The following table holds results for 7 crystals of three elements, namely their minimum direct gaps. These were computed with HSE06@PBE in GPAW. The calculations start from structures that were relaxed earlier with PBEsol. No calculation is involved in the mean atomic mass, which is obtained from the formula.

```
crystal,mean atomic mass (u),minimum direct gap (eV)
Hf2CO6 (C222),51.7,6.266
Li6MgI8 (Fm-3m),72.1,4.396
MgAl2C2 (P-3m1),20.5,3.866
MgZn3S4 (Pmn2_1),43.6,3.661
Al2CS (P3m1),24.5,3.253
Rb2PbCl6 (Fm-3m),65.6,2.366
Al6Sb5As (Pm),70.5,1.353
```

For these crystals, the minimum direct gap does not follow the mean atomic mass in any clear way. Of the crystals in the table, Hf2CO6 has the largest minimum direct gap, at 6.266 eV, and Al6Sb5As has the smallest, at 1.353 eV. Among the crystals, 3 contain carbon. Their mean minimum direct gap is 4.462 eV, compared with 2.944 eV for the remaining ones.